### Mean nearest-neighbour distance, band gap and density of crystals of space group Cmcm

We calculate the mean nearest-neighbour distance, band gap and density of 10 crystals of space group Cmcm with PBE, using the unnamed code, and collect the results below. PBE usually gives volumes slightly larger than measured ones, and so densities slightly too low.

\begin{tabular}{lrrr}
\hline
crystal & mean nearest-neighbour distance (Å) & band gap (eV) & density (g/cm³) \\
\hline
YIn2N3 & 2.2092 & 0.5 & 6.274 \\
Na2MoO4 & 1.9401 & 4.4 & 3.110 \\
HfSi2 & 2.5727 & 0.0 & 7.927 \\
NaFeF3 & 2.1397 & 0.2 & 3.673 \\
Li2Al & 2.7058 & 0.0 & 1.377 \\
YGa2N3 & 2.0313 & 0.7 & 6.332 \\
Ti3Co2Si3 & 2.3685 & 0.0 & 5.252 \\
PbSbClO2 & 2.4224 & 2.0 & 6.678 \\
SrHfO3 & 2.1985 & 4.0 & 7.458 \\
YAl2N3 & 1.9958 & 1.8 & 4.640 \\
\hline
\end{tabular}

The mean nearest-neighbour distance ranges from 1.9401 Å for Na2MoO4 up to 2.7058 Å for Li2Al. In general, where the band gap is larger, the mean nearest-neighbour distance is smaller. Compare PbSbClO2 and NaFeF3. The band gap of PbSbClO2 is larger, 2.0 eV against 0.2 eV, yet its mean nearest-neighbour distance of 2.4224 Å is larger than the 2.1397 Å of NaFeF3.